Crystals of space group Fmm2 that contain tin: calculated mean nearest-neighbour distance, bulk modulus and lattice parameter b

The mean nearest-neighbour distance, bulk modulus and lattice parameter b in this table belong to 8 crystals of space group Fmm2 that contain tin and result from calculations with PBEsol in the unnamed code. The column with the mean atomic mass follows from the formula and does not depend on the calculations.

| crystal | mean nearest-neighbour distance (Å) | bulk modulus (GPa) | b (Å) | mean atomic mass (u) |
|---|---|---|---|---|
| SiGe4Sn3C8 | 1.992 | 167.55 | 6.666 | 48 |
| Si3Ge4SnC8 | 1.941 | 191.11 | 6.432 | 37 |
| Al3Cu2Sn | 2.578 | 101.31 | 8.707 | 54 |
| Co2SnPb3 | 2.768 | 94.79 | 9.101 | 143 |
| Ge3Sn | 2.515 | 53.69 | 9.974 | 84 |
| Co2Sn3Pb | 2.711 | 108.55 | 9.032 | 114 |
| AlCu2Sn3 | 2.739 | 81.05 | 9.126 | 85 |
| Si2GeSn | 2.445 | 64.23 | 9.685 | 62 |

You can see a tendency for the bulk modulus to be lower where the lattice parameter b is larger. Compare Co2Sn3Pb and Al3Cu2Sn: the lattice parameter b is 9.032 Å for Co2Sn3Pb and 8.707 Å for Al3Cu2Sn, while the bulk modulus is 108.55 GPa and 101.31 GPa. So Co2Sn3Pb has the larger lattice parameter b but a higher bulk modulus. The 3 crystals that contain silicon have a mean lattice parameter b of 7.594 Å. The others average 9.188 Å.